Comparing density and lattice parameter a in crystals with the zinc-blende structure

The table below collects the density and lattice parameter a for 13 crystals with the zinc-blende structure, computed with BLYP in the unnamed code. The mean atomic mass column isn't a calculated result, since it simply follows from the formula.

| crystal | density (g/cm³) | a (Å) | mean atomic mass (u) |
|---|---|---|---|
| CdTe | 5.2 | 6.76 | 120 |
| HgSe | 7.0 | 6.42 | 140 |
| GaSb | 5.0 | 6.35 | 96 |
| CdSe | 5.0 | 6.32 | 96 |
| HgS | 6.7 | 6.14 | 116 |
| GaAs | 4.8 | 5.86 | 72 |
| GaP | 3.8 | 5.60 | 50 |
| ZnS | 3.8 | 5.54 | 49 |
| BeSe | 4.1 | 5.24 | 44 |
| GaN | 5.7 | 4.60 | 42 |
| BP | 2.9 | 4.60 | 21 |
| SiC | 3.1 | 4.41 | 20 |
| BN | 3.4 | 3.65 | 12 |

There's a trend here: go to a larger lattice parameter a and the mean atomic mass tends to be higher too. Not every pair fits. With 6.35 Å, GaSb has a larger lattice parameter a than HgS (6.14 Å), and still its mean atomic mass of 96 u is lower than that of HgS, 116 u.